The table below lists the outward shift of the neighbours, defect formation energy and maximum shift of a host atom of 18 point defects in crystals that contain gallium, all calculated with MACE-MPA-0 in MACE.

\begin{tabular}{lrrrrr}
\hline
crystal & crystal structure & defect & mean outward shift of neighbours (Å) & defect formation energy (eV) & max. shift of a host atom (Å) \\
\hline
Al2Ga2InAs5 & R3m & As vacancy (next to 1 Ga and 3 In), cell of 29 atoms & -0.47 & 1.263 & 0.552 \\
Ga4AsP3 & P-43m & As vacancy, cell of 31 atoms & -0.43 & 2.457 & 0.430 \\
Ga3InAs2P2 & Pmm2 & P vacancy (next to 2 Ga and 2 In), +1\% biaxial strain in the (001) plane, cell of 31 atoms & -0.36 & 2.074 & 0.589 \\
Al2Ga4InSb7 & Cm & Ga vacancy (site 4 of 4), cell of 27 atoms & -0.27 & 1.530 & 0.314 \\
GaAlSb2 & R3m & Ga vacancy, cell of 27 atoms & -0.25 & 1.586 & 0.249 \\
Ga3AsP2 & Imm2 & Ga vacancy (next to 1 As and 3 P), cell of 29 atoms & -0.16 & 2.680 & 0.270 \\
GaAlN2 & Cm & N vacancy (site 1 of 4), −3.6\% biaxial strain in the (100) plane, cell of 31 atoms & -0.10 & 3.983 & 0.240 \\
Ga2CdO4 & spinel & O vacancy, cell of 27 atoms & -0.08 & 4.128 & 0.587 \\
Ti4GaBiC2 & P-6m2 & Ga vacancy, cell of 31 atoms & 0.01 & 2.208 & 0.063 \\
Al2GaIn3N6 & Cm & In vacancy (site 1 of 3), cell of 35 atoms & 0.05 & 5.171 & 0.232 \\
GaCuSeS & I2\_12\_12\_1 & Ga-on-S antisite, cell of 32 atoms & 0.10 & 2.158 & 0.334 \\
ScGaN2 & Pmmn & Ga vacancy, cell of 31 atoms & 0.13 & 3.117 & 0.204 \\
Al5Ga3Te4Se4 & – & Ga-on-Se antisite (site 1 of 3), sheet, cell of 32 atoms & 0.13 & 2.560 & 0.204 \\
Al2GaIn2P5 & R3m & In-on-Al antisite (site 1 of 2), cell of 30 atoms & 0.15 & 0.761 & 0.169 \\
Al4GaN5 & C2/m & Al vacancy (site 2 of 2), cell of 29 atoms & 0.15 & 5.610 & 0.162 \\
GaInP2 & R-3m & Ga-on-P antisite, cell of 28 atoms & 0.19 & 0.028 & 0.293 \\
Ga2SbAs & P3m1 & Sb-on-Ga antisite (next to 1 As and 3 Sb), cell of 36 atoms & 0.19 & 1.223 & 0.201 \\
ZnGa4CdO8 & F-43m & Cd-on-Ga antisite, cell of 28 atoms & 0.21 & 3.550 & 0.275 \\
\hline
\end{tabular}

The highest defect formation energy in the table belongs to the Al vacancy in Al4GaN5 (5.610 eV), the lowest to the Ga-on-P antisite in GaInP2 (0.028 eV). Knowing the maximum shift of a host atom of a crystal in this table tells us little about its defect formation energy. Taking the 4 crystals that contain nitrogen as one group and the rest as another, the mean defect formation energy comes to 4.470 eV and 2.015 eV.

All defects are taken to be neutral. Their energies are given for atoms exchanged with the pure elements.